Table of band gaps for crystals of three elements

The table lists the band gaps of 14 crystals of three elements, calculated with HSEsol in VASP. All calculations were performed on structures relaxed with PBEsol. The column of mean atomic mass is derived from the chemical formula alone.

\begin{tabular}{lrrr}
\hline
crystal & structure & mean atomic mass (u) & band gap (eV) \\
\hline
PbSb2Te4 & I-4m2 & 137.3 & 0.000 \\
Pb8Se5S3 & P2/m & 134.3 & 0.555 \\
Pb6SeS5 & P-3m1 & 123.5 & 0.656 \\
Cd8Se5S3 & P2/m & 86.9 & 0.437 \\
TlAsCl4 & Cmmm & 70.2 & 1.591 \\
SrSnS3 & Pnma & 60.5 & 1.451 \\
WMoO5 & Pmc2\_1 & 51.4 & 0.000 \\
RbCdF3 & cubic perovskite & 51.0 & 5.055 \\
Ga2InN3 & P3m1 & 49.4 & 1.548 \\
GeSnO4 & I4\_1md & 42.6 & 2.803 \\
ScGaN2 & P-4m2 & 35.7 & 3.110 \\
AlGaO3 & Pmn2\_1 & 28.9 & 4.237 \\
MnAl2O4 & spinel & 24.7 & 4.506 \\
Sc2Si2O7 & C2/m & 23.5 & 6.390 \\
\hline
\end{tabular}

On the whole, the band gap is smaller where the mean atomic mass is higher, although the tendency is not strict. An exception is seen for Pb6SeS5 and WMoO5: Pb6SeS5 has the higher mean atomic mass of the two (123.5 u against 51.4 u), yet its band gap is larger (0.656 eV against 0.000 eV).